### The band gaps of crystals that contain phosphorus

The values in the table below are the band gaps of 9 crystals that contain phosphorus, calculated with PBE0@PBE using GPAW. For the structures, I took the ones previously relaxed with PBEsol. Unlike the other columns, the mean atomic mass was not calculated but simply taken from the formula.

```
crystal            band gap (eV)  mean atomic mass (u)
ZnP4 (P4_12_12)             1.94                  37.9
AlBPN (R3m)                 2.13                  20.7
AlBP2 (R3m)                 1.80                  24.9
Pb3P2O8 (R-3m)              5.34                  62.4
Mg3P2 (P-3m1)               2.48                  27.0
Cd2P3Cl (C2/c)              2.59                  58.9
AlP (zinc blende)           2.93                  29.0
AlGaIn4As4P2 (P1)           1.83                  76.5
NbPO5 (P4/nmm)              6.08                  29.1
```

The mean atomic mass and the band gap do not seem to be connected in any obvious way here. The mean band gap is 2.17 eV for the 4 crystals that contain aluminium and 3.69 eV for all the others. The band gap ranges from 1.80 eV for AlBP2 up to 6.08 eV for NbPO5.